## Fermi velocity and density of states near the Fermi level for a set of crystals of the NiAs type

Please find below the Fermi velocity and density of states near the Fermi level of 14 crystals of the NiAs type, which I calculated with r2SCAN in VASP. For the structures themselves, I relied on an earlier relaxation with PBEsol. Unlike the other columns, the mean atomic mass is taken from the formula rather than from the calculations.

```
crystal  mean Fermi velocity (×10⁵ m/s)  DOS within 0.2 eV of the Fermi level (states/eV per atom)  mean atomic mass (u)
CdTe                              4.469                                                       0.16                 120.0
ZnTe                              5.481                                                       0.23                  96.5
BP                               11.039                                                       0.24                  20.9
IrSn                              8.362                                                       0.36                 155.5
PtBi                              9.425                                                       0.44                 202.0
MnAs                              4.826                                                       0.46                  64.9
GeSn                             10.357                                                       0.47                  95.7
SiSn                             10.955                                                       0.50                  73.4
MnN                               3.601                                                       0.52                  34.5
TiS                               2.699                                                       0.53                  40.0
MnP                               3.642                                                       0.54                  43.0
TiSe                              2.757                                                       0.56                  63.4
MnSi                              4.022                                                       0.58                  41.5
VP                                2.447                                                       0.58                  41.0
```

For MnN 0.52 states/eV per atom, MnP 0.54 states/eV per atom, MnAs 0.46 states/eV per atom, in which one element is replaced by the next one down its group, the density of states near the Fermi level follows no consistent direction. The density of states near the Fermi level and the Fermi velocity tend to move in opposite directions: crystals with a higher density of states near the Fermi level mostly show a lower Fermi velocity. For SiSn and CdTe the tendency is reversed. The density of states near the Fermi level is 0.50 states/eV per atom for SiSn and 0.16 states/eV per atom for CdTe, while the Fermi velocity is 10.955 ×10⁵ m/s and 4.469 ×10⁵ m/s, so that the Fermi velocity of SiSn is higher despite its higher density of states near the Fermi level. The tendency does not hold for MnSi and TiS either. Of these two, MnSi has the higher density of states near the Fermi level (0.58 states/eV per atom versus 0.53 states/eV per atom), and yet its Fermi velocity of 4.022 ×10⁵ m/s is higher than that of TiS, which is 2.699 ×10⁵ m/s.